### Nitrogen-doped crystals: substitution energy, change in volume per atom, density of states near the Fermi level and distance to the site's neighbours

For 14 nitrogen-doped crystals, substitution energy, change in volume per atom, density of states near the Fermi level and distance to the site's neighbours were calculated with Quantum ESPRESSO 7.5 at the PBEsol level, and the results are collected below.

\begin{tabular}{lrrrrrr}
\hline
crystal & crystal structure & defect & substitution energy (eV) & change in volume (\%) & DOS within 0.4 eV of the Fermi level (states/eV per atom) & mean distance to neighbours (Å) \\
\hline
Zr3NbC4 & R-3m & N-doped, cell of 32 atoms & -2.389 & -0.4 & 0.2 & 2.318 \\
MoSiC2 & P3m1 & N-doped, cell of 48 atoms & -1.775 & -0.4 & 0.5 & 1.993 \\
HfMoC & P31m & N-doped, cell of 27 atoms & -1.650 & -0.4 & 0.5 & 2.159 \\
TiMoC2 & R-3m & N-doped, cell of 28 atoms & -1.421 & -0.2 & 0.3 & 2.189 \\
Li4RhH4 & I4/m & N-doped, cell of 36 atoms & 0.067 & 0.5 & 0.1 & 1.880 \\
HfSiO & P4/nmm & N-doped, cell of 24 atoms & 1.512 & -0.1 & 0.2 & 2.280 \\
IrO2 & Pa-3 & N-doped, cell of 24 atoms & 1.652 & -0.1 & 0.5 & 1.937 \\
IrRuO4 & Cmmm & N-doped, −1.5\% biaxial strain in the (100) plane, cell of 24 atoms & 1.921 & 0.1 & 0.5 & 1.904 \\
RuO2 & P4\_2/mnm & N-doped, cell of 24 atoms & 2.264 & 0.4 & 0.7 & 1.882 \\
LaO & rock salt & N-doped, cell of 32 atoms & 2.655 & 0.6 & 0.4 & 2.540 \\
NbRuO4 & Cmmm & N-doped, cell of 24 atoms & 2.675 & 0.2 & 0.6 & 1.948 \\
VO2 & P4\_2/mnm & N-doped, cell of 24 atoms & 3.124 & 0.1 & 0.5 & 1.850 \\
LiInO & P4/mmm & N-doped, cell of 24 atoms & 4.250 & 0.9 & 0.2 & 2.168 \\
CdO & rock salt & N-doped, cell of 32 atoms & 4.373 & -0.1 & 0.3 & 2.331 \\
\hline
\end{tabular}

- Ranked by substitution energy, N-doped CdO stands at the top with 4.373 eV and N-doped Zr3NbC4 at the bottom with -2.389 eV.
- Where the substitution energy is higher, the change in volume per atom is usually larger too.
- Against this trend, N-doped CdO has a higher substitution energy than N-doped Li4RhH4 (4.373 eV and 0.067 eV), but its change in volume per atom of -0.1 % is smaller than the 0.5 % of N-doped Li4RhH4.
- For the rest of the table the mean substitution energy is 2.449 eV, whereas the 4 crystals that contain carbon average -1.809 eV.

In these results, defects are neutral and energies refer to atoms exchanged with the pure elements.